The table below lists the elastic constant C33 and Poisson's ratio of 17 crystals that contain barium, all calculated with r2SCAN in the unnamed code.

| crystal | C33 (GPa) | Poisson's ratio |
|---|---|---|
| BaNbS3 (P6_3/mmc) | 155 | 0.39 |
| Ba2AgSbO6 (I4/m) | 123 | 0.33 |
| Ba3O (P6_3/mcm) | 35 | 0.32 |
| BaCu2S2 (I4/mmm) | 121 | 0.31 |
| BaClF (P4/nmm) | 65 | 0.31 |
| BaSrMn2F12 (R-3m) | 138 | 0.31 |
| Ba3P (P6_3/mcm) | 35 | 0.30 |
| BaCd2Sb2 (P-3m1) | 66 | 0.29 |
| Ba8As4H2O (I4/mmm) | 83 | 0.28 |
| Ba3Zr2O7 (I4/mmm) | 225 | 0.27 |
| BaHfZn2 (P4/mmm) | 101 | 0.27 |
| BaCaHf2O6 (P4/mmm) | 357 | 0.26 |
| BaBe3O4 (P-62c) | 286 | 0.26 |
| Ba2ZrTiO6 (P4/mmm) | 319 | 0.24 |
| BaSr2CaSb2O (I4mm) | 46 | 0.23 |
| BaSr3Sb2O (I4mm) | 59 | 0.23 |
| Ba2GaSbO6 (P4/mmm) | 195 | 0.22 |

For this set of crystals there is no obvious connection between the Poisson's ratio and the elastic constant C33. The Poisson's ratio spans the range from 0.22 for Ba2GaSbO6 to 0.39 for BaNbS3. If we split the table into the 10 crystals that contain oxygen and the rest, the mean Poisson's ratio comes out at 0.26 and 0.31 respectively.